Calculated layer spacing and mean nearest-neighbour distance for sheets that contain sulfur

Calculations with PBE+D3(BJ) in VASP gave the layer spacing and mean nearest-neighbour distance listed here. The table holds 14 sheets that contain sulfur.

```
crystal                   form  layer spacing (Å)  mean nearest-neighbour distance (Å)
Au2WS4                3 layers              5.167                               2.3277
Ta2S5                 2 layers              5.549                               2.4032
WS3                   3 layers              5.598                               2.2024
ZrHfS4                2 layers              5.767                               2.5414
TiS2       parallel, S over Ti              5.816                               2.4119
NbW3Se4S4             2 layers              6.072                               2.4592
NbTeS                 2 layers              6.388                               2.5760
GeSeS      parallel, S over Se              6.560                               2.4784
TaSeS      parallel, Se over S              6.659                               2.5117
Ga2SeS                4 layers              7.888                               2.4089
GaInS2                3 layers              7.892                               2.4426
GaIn2Se2S             2 layers              8.153                               2.5313
ZnSiS3                3 layers              8.937                               2.3048
ScGaS3                2 layers              9.044                               2.3398
```

Is mean nearest-neighbour distance related to layer spacing in this table? Not in any clear way. The mean nearest-neighbour distance ranges from 2.2024 Å for WS3 to 2.5760 Å for NbTeS.